### Crystals of space group P-43m: calculated density and lattice parameter a

Listed here are 6 crystals of space group P-43m together with their density and lattice parameter a, as calculated in SIESTA 5.4.2 at the revPBE level. The mean atomic mass column is derived from the formula, not from the calculations.

| crystal | density (g/cm³) | a (Å) | mean atomic mass (u) |
|---|---|---|---|
| SiGe4Sn3 | 4.832 | 6.14 | 84.34 |
| Al3GaSb4 | 4.268 | 6.28 | 79.71 |
| CuAg3Cl4 | 4.145 | 5.96 | 66.12 |
| Si3Ge4Sn | 4.132 | 5.83 | 61.69 |
| GaIn3N4 | 6.286 | 4.99 | 58.78 |
| Sc3GaN4 | 3.804 | 4.85 | 32.58 |

The lattice parameter a ranges from 4.85 Å for Sc3GaN4 to 6.28 Å for Al3GaSb4. There is a broad tendency for the mean atomic mass and the lattice parameter a to rise together, with some exceptions. SiGe4Sn3 and Al3GaSb4 run against this trend. The mean atomic mass of SiGe4Sn3 is higher (84.34 u versus 79.71 u), while its lattice parameter a is smaller (6.14 Å versus 6.28 Å).